**Minimum direct gap, electron affinity and ionisation energy for a set of films that contain indium**

The table lists minimum direct gap, electron affinity and ionisation energy for 6 films that contain indium, calculated with revPBE+D3(BJ) in SIESTA. Structures were relaxed beforehand with PBE.

\begin{tabular}{lrrrrr}
\hline
crystal & crystal structure & film & minimum direct gap (eV) & electron affinity (eV) & ionisation energy (eV) \\
\hline
Ga2In3Sb4As(11-20) & R3m & 4.5 Å & 1.52 & 3.5 & 4.7 \\
InCuSeS(010) & Cc & 8.1 Å & 0.84 & 4.0 & 4.9 \\
Al2In3Sb3As2(11-20) & R3m & 4.4 Å & 1.60 & 3.4 & 4.9 \\
InN(10-10) & wurtzite & 6.2 Å & 0.82 & 4.2 & 5.0 \\
In2SbP(11-20) & P3m1 & 4.4 Å & 1.75 & 3.3 & 5.0 \\
InHO2(100) & Pmn2\_1 & 11.7 Å & 1.51 & 4.6 & 6.1 \\
\hline
\end{tabular}

- Of all entries, In2SbP(11-20) reaches the largest minimum direct gap, 1.75 eV, while InN(10-10) has the smallest minimum direct gap, 0.82 eV.
- A larger electron affinity generally goes with a smaller minimum direct gap here, though not in every case.
- The tendency fails for InHO2(100) compared with InCuSeS(010). Its electron affinity is larger (4.6 eV against 4.0 eV), but its minimum direct gap is larger (1.51 eV against 0.84 eV).
- Crystals that contain antimony (3 in the table) average 1.62 eV in minimum direct gap, while the others average 1.06 eV.